**Elastic constant C11, Poisson's ratio, longitudinal speed of sound and Young's modulus of crystals that contain ruthenium**

This table holds 13 crystals that contain ruthenium. For each one it gives the elastic constant C11, Poisson's ratio, longitudinal speed of sound and Young's modulus, as calculated with MACE-MPA-0 in MACE 0.3.16.

```
crystal             C11 (GPa)  Poisson's ratio  longitudinal speed of sound (km/s)  Young's modulus (GPa)
CdAu2Ru2Ge (P-6m2)      221.4             0.40                                3.89                   91.1
Pd3Ru (Cu3Au type)      239.5             0.32                                4.92                  199.7
GaRu3Ge2 (P6/mmm)       196.2             0.36                                5.06                  132.3
ScRuBi2O6 (P4/mmm)      238.4             0.35                                5.30                  148.7
Ir3RuSi3Ge (R3)         453.1             0.35                                5.79                  274.0
Al4NiRu (R-3m)          164.9             0.33                                6.00                  110.1
Al3NiIrRu (P3m1)        350.8             0.31                                6.02                  237.3
TiAl2RuW (I4mm)         290.6             0.30                                6.10                  234.2
FeRu (P4/nmm)           381.9             0.26                                6.10                  311.5
Co2RhRu (P4/mmm)        416.1             0.27                                6.12                  316.0
PtRu3 (Cu3Au type)      500.9             0.26                                6.28                  473.4
CoRhRu (P3m1)           504.0             0.27                                6.45                  368.4
RuMo3N4 (P-6m2)         518.5             0.33                                7.59                  369.1
```

The Young's modulus and the Poisson's ratio tend to move in opposite ways. A higher Young's modulus usually comes with a lower Poisson's ratio. Compare RuMo3N4 and TiAl2RuW: Young's modulus 369.1 GPa and 234.2 GPa, Poisson's ratio 0.33 and 0.30. Here the crystal with the higher Young's modulus has the higher Poisson's ratio, against the trend. CoRhRu and RuMo3N4 are close in Young's modulus, with 368.4 GPa and 369.1 GPa. In Poisson's ratio they are far apart, at 0.27 and 0.33. Of the crystals here, 3 contain germanium. For them the mean Poisson's ratio is 0.37, against 0.30 for the others.